VASP 6.6.1 calculations at the PBEsol level gave the formation energy and mean nearest-neighbour distance of the 6 crystals of space group Pm-3 that contain gold listed here. The column for mean atomic mass is derived from the formula alone.

| crystal | formation energy (eV/atom) | mean nearest-neighbour distance (Å) | mean atomic mass (u) |
|---|---|---|---|
| Ti6AuIr | -0.50 | 2.541 | 84.5 |
| Nb6AlAu | -0.17 | 2.648 | 97.7 |
| V6FeAu | -0.14 | 2.344 | 69.8 |
| Ta6AuPd | -0.12 | 2.642 | 173.6 |
| Ta6CuAu | 0.03 | 2.630 | 168.3 |
| Ta6AgAu | 0.07 | 2.658 | 173.8 |

The mean nearest-neighbour distance ranges from 2.344 Å for V6FeAu to 2.658 Å for Ta6AgAu. The mean nearest-neighbour distance tends to be larger where the mean atomic mass is higher. One exception: Ta6AuPd has a higher mean atomic mass than Nb6AlAu (173.6 u against 97.7 u), while its mean nearest-neighbour distance is smaller (2.642 Å against 2.648 Å).